### Data set: elastic constant C33, bulk modulus and formation energy of crystals that contain phosphorus

This table lists the elastic constant C33, bulk modulus and formation energy of 10 crystals that contain phosphorus. We calculate all values with PET-OMat-S in UPET.

```
crystal     structure  C33 (GPa)  bulk modulus (GPa)  formation energy (eV/atom)
In2Ni3PBr         R3m      118.7                68.8                       −0.24
AlGa2In3P6       P31m      146.3                66.7                       −0.33
CsBa2PCl2       P-6m2       43.1                22.8                       −1.78
Ni3Sn2PCl         R3m      120.7                68.8                       −0.30
MoP            I4_1md      312.1               210.4                       −0.64
Mn2PI           P-6m2       84.4                19.1                       −0.07
Cu2SiSnP4         I-4      106.5                79.9                       −0.08
LiBeP          P4/nmm      114.8                59.0                       −0.60
InBP2            P3m1      225.5                80.1                        0.15
HfMnP          P4/nmm      354.9               194.1                       −1.04
```

The data show a tendency for the bulk modulus to follow the elastic constant C33, so crystals with a higher elastic constant C33 mostly show a higher bulk modulus. AlGa2In3P6 breaks the pattern relative to Cu2SiSnP4. Its elastic constant C33 is higher (146.3 GPa against 106.5 GPa), while its bulk modulus is lower (66.7 GPa against 79.9 GPa).